# Computed density, formation energy and volume per atom across crystals of space group Cc

This table contains 11 crystals of space group Cc and their density, formation energy and volume per atom, each calculated with PET-OMat-S+D3(BJ) in UPET.

\begin{tabular}{lrrr}
\hline
crystal & density (g/cm³) & formation energy (eV/atom) & volume per atom (Å³) \\
\hline
Hg2SeS & 7.671 & -0.17 & 27.719 \\
Ga4BiSb3 & 5.974 & -0.03 & 29.641 \\
GaIn2Sb3 & 5.600 & -0.04 & 32.849 \\
GaIn2As3 & 5.459 & -0.20 & 26.571 \\
Cd4SnS6 & 4.709 & -0.59 & 24.389 \\
Al2Te3 & 4.675 & -0.36 & 31.027 \\
Cd4GeS6 & 4.632 & -0.63 & 23.291 \\
Cd4SiS6 & 4.425 & -0.73 & 22.861 \\
Sc2Al2GaSb5 & 4.389 & -0.14 & 31.117 \\
In2S3 & 4.291 & -0.65 & 25.216 \\
Al2S3 & 2.382 & -1.15 & 20.932 \\
\hline
\end{tabular}

The largest volume per atom in the table belongs to GaIn2Sb3, at 32.849 Å³. The smallest volume per atom belongs to Al2S3, at 20.932 Å³. The formation energy and the volume per atom generally rise together across the table. Hg2SeS and Al2Te3 run against this tendency: Hg2SeS has the higher formation energy (-0.17 eV/atom against -0.36 eV/atom), yet its volume per atom is smaller (27.719 Å³ against 31.027 Å³). Likewise, Ga4BiSb3 has a higher formation energy than Sc2Al2GaSb5 (-0.03 eV/atom and -0.14 eV/atom, respectively), while the volume per atom of Ga4BiSb3 (29.641 Å³) is smaller than that of Sc2Al2GaSb5 (31.117 Å³). Crystals that contain sulfur, 6 in number, average a volume per atom of 24.068 Å³. The rest average 30.241 Å³. Moving down the group in the series Cd4SiS6 22.861 Å³, Cd4GeS6 23.291 Å³, Cd4SnS6 24.389 Å³, the volume per atom grows at each step.